# A table of computed band gaps for crystals of space group Cmmm that contain nitrogen

Computed values of the band gaps are given for 6 crystals of space group Cmmm that contain nitrogen. We used PBE within CP2K. Structural relaxation preceded these calculations and used LDA. The mean atomic mass column requires no calculation. The formula alone determines it.

\begin{tabular}{lrr}
\hline
crystal & mean atomic mass (u) & band gap (eV) \\
\hline
Sc7BN8 & 27.35 & 0.00 \\
Sc7AlN8 & 28.36 & 0.00 \\
YSc7N8 & 32.23 & 0.00 \\
Sc3GaN4 & 32.58 & 0.44 \\
Sc7InN8 & 33.85 & 0.18 \\
Sc3InN4 & 38.21 & 0.73 \\
\hline
\end{tabular}

We observe a positive trend between the band gap and the mean atomic mass. Exceptions may occur. Sc3GaN4 and Sc7InN8 form an exception. Sc3GaN4 leads in band gap, with 0.44 eV against 0.18 eV. Its mean atomic mass is lower nonetheless, with 32.58 u against 33.85 u.